# Table of minimum direct gaps for crystals of space group P3m1

AM05 calculations in Elk 10.4.9 gave the minimum direct gaps listed here for 10 crystals of space group P3m1. The structures were relaxed beforehand with r2SCAN, a different method. Mean atomic masses come from the formulas, not from the calculations.

| crystal | mean atomic mass (u) | minimum direct gap (eV) |
|---|---|---|
| GaAlSb2 | 85.1 | 0.16 |
| AlInAsP | 61.9 | 0.82 |
| GaAlAs2 | 61.6 | 0.75 |
| Zn2Hg2SeS3 | 88.4 | 0.22 |
| Mg2Hg2SeS3 | 78.1 | 0.56 |
| Be2Hg2SeS3 | 74.3 | 0.46 |
| Al3SbAs2 | 58.8 | 0.62 |
| Zn3BeS4 | 41.7 | 2.61 |
| GaInP2 | 61.6 | 0.64 |
| GaAlP2 | 39.7 | 1.59 |

At 2.61 eV, the minimum direct gap of Zn3BeS4 is the largest in the table. At 0.16 eV, that of GaAlSb2 is the smallest. In most cases, a crystal with a higher mean atomic mass has a smaller minimum direct gap. AlInAsP and Al3SbAs2 are an exception. With 61.9 u against 58.8 u, AlInAsP has the higher mean atomic mass, yet its minimum direct gap of 0.82 eV is larger than the 0.62 eV of Al3SbAs2. With one element replaced by the next in its group, the minimum direct gap goes down each time: GaAlP2 1.59 eV, GaAlAs2 0.75 eV, GaAlSb2 0.16 eV.